### Calculated density of states near the Fermi level and work function of films with (100) faces

Below are 7 films with (100) faces. For each, density of states near the Fermi level and work function were calculated with revPBE, using GPAW 26.7.0. The structures used here come from a relaxation with PBEsol. That step came first.

```
crystal        crystal structure    film  DOS within 0.2 eV of the Fermi level (states/eV per atom)  work function (eV)
Co3Cu(100)                I4/mmm   3.5 Å                                                      1.194                3.56
MgSc2Ga2(100)             P4/mbm  14.5 Å                                                      0.789                3.44
ZrWTe8(100)                 P422   6.5 Å                                                      0.763                4.39
In6Sn(100)                  C2/m  11.2 Å                                                      0.573                3.79
TaNbAsP(100)                Imm2   6.7 Å                                                      0.521                4.62
InPt2As(100)              Pmn2_1   7.4 Å                                                      0.379                4.42
PtSi(100)                   Pnma  13.9 Å                                                      0.298                4.89
```

Where the density of states near the Fermi level is higher, the work function is mostly smaller. Compare Co3Cu(100) and MgSc2Ga2(100). For Co3Cu(100), the density of states near the Fermi level is 1.194 states/eV per atom, for MgSc2Ga2(100) it is 0.789 states/eV per atom. So the density of states near the Fermi level of Co3Cu(100) is higher. But the work function of Co3Cu(100), 3.56 eV, is larger than that of MgSc2Ga2(100), 3.44 eV. Co3Cu(100) has the highest density of states near the Fermi level in the table, 1.194 states/eV per atom. The lowest density of states near the Fermi level belongs to PtSi(100), with 0.298 states/eV per atom.